The net spin moment per atom and formation energy given here for 12 crystals of four elements were calculated, with PBEsol as the method and ABINIT as the code. No calculation was needed for the mean atomic mass, which is given by the formula.

```
crystal     structure  net moment per atom (μB)  mean atomic mass (u)  formation energy (eV/atom)
LiCr4SbO8       I-4m2                     0.000                    33                       -1.86
LiCr4BiO8       I-4m2                     0.000                    39                       -1.86
TiAlGa2O6          R3                     0.099                    31                       -2.41
RbKVF6          F-43m                     0.111                    32                       -2.86
Li3Co2CuO6       C2/m                     0.158                    25                       -1.40
Ti2AlGaO6          R3                     0.200                    29                       -2.64
BaSrRu2O6       Fm-3m                     0.324                    52                       -1.84
SrFeCO2        P4/mmm                     0.341                    37                       -0.86
FeRuBi2O6          R3                     0.395                    67                       -1.11
SrFeSiO2       P4/mmm                     0.497                    41                       -0.71
CrAgTeSe          R3m                     0.751                    92                       -0.16
Mn2GaAgTe4      I-42m                     1.226                   100                       -0.05
```

As a rule, the formation energy tends to be higher where the net spin moment per atom is larger. An example that does not fit is RbKVF6, whose net spin moment per atom (0.111 μB) is larger than that of LiCr4SbO8 (0.000 μB), although its formation energy (-2.86 eV/atom) is lower than that of LiCr4SbO8 (-1.86 eV/atom). The mean net spin moment per atom is 0.224 μB among the 9 crystals that contain oxygen and 0.696 μB among all others.